Band gap and mean nearest-neighbour distance computed for crystals of space group C2 that contain nitrogen

Here are 7 crystals of space group C2 that contain nitrogen with their band gap and mean nearest-neighbour distance. The values were calculated with PBEsol, using VASP.

| crystal | band gap (eV) | mean nearest-neighbour distance (Å) |
|---|---|---|
| In4N3F3 | 0.0 | 2.16 |
| AlIn3As2N2 | 0.0 | 2.16 |
| CuAsN2 | 0.0 | 1.86 |
| Si3Pb3N8 | 0.0 | 1.82 |
| Si3Sn3N8 | 1.2 | 1.80 |
| Si3Ge3N8 | 2.9 | 1.76 |
| Sc2B3N5 | 1.7 | 1.61 |

The band gap and the mean nearest-neighbour distance mostly move in opposite directions here, with a larger band gap usually meaning a smaller mean nearest-neighbour distance. Compare Si3Ge3N8 with Sc2B3N5: the band gap is 2.9 eV for Si3Ge3N8 and 1.7 eV for Sc2B3N5, so Si3Ge3N8 has the larger band gap. Even so, its mean nearest-neighbour distance of 1.76 Å is larger than the 1.61 Å of Sc2B3N5. Look at Si3Ge3N8 1.76 Å, Si3Sn3N8 1.80 Å, Si3Pb3N8 1.82 Å, where just one element goes down the periodic table within its group. The mean nearest-neighbour distance increases throughout.